Calculated values only: formation energy and effective electron mass of 11 crystals that contain yttrium, obtained with Quantum ESPRESSO at the PBE level.

| crystal | structure | formation energy (eV/atom) | electron mass (mₑ) |
|---|---|---|---|
| Y3Al3In2N8 | Cm | −0.92 | 0.252 |
| YAl3Ga2N6 | Cm | −1.01 | 0.256 |
| YScAlN3 | C2/m | −1.45 | 0.294 |
| YSc3Al2N6 | Cm | −1.48 | 0.320 |
| YAl3O6 | C2/m | −3.03 | 0.394 |
| LuY3O6 | R3 | −3.55 | 0.478 |
| YAlSi2O7 | C2 | −3.01 | 0.486 |
| LaLu2YO6 | R32 | −3.48 | 0.538 |
| LiYZr2O6 | Amm2 | −3.09 | 0.564 |
| La6LuYO12 | R-3 | −3.46 | 0.595 |
| Y2TaNbO8 | C2 | −3.21 | 3.174 |

Of all entries, Y2TaNbO8 has the largest effective electron mass (3.174 mₑ) and Y3Al3In2N8 the smallest (0.252 mₑ). Broadly, where the formation energy is higher, the effective electron mass is smaller. Compare LiYZr2O6 with LuY3O6. The formation energy of LiYZr2O6 is −3.09 eV/atom, that of LuY3O6 −3.55 eV/atom, and yet the effective electron mass of LiYZr2O6 (0.564 mₑ) is larger than that of LuY3O6 (0.478 mₑ). Splitting the table, the 6 crystals that contain aluminium give a mean effective electron mass of 0.334 mₑ, and the remaining ones 1.070 mₑ.

Some of these crystals exist only on paper. Calculations like these cannot say which ones can be made.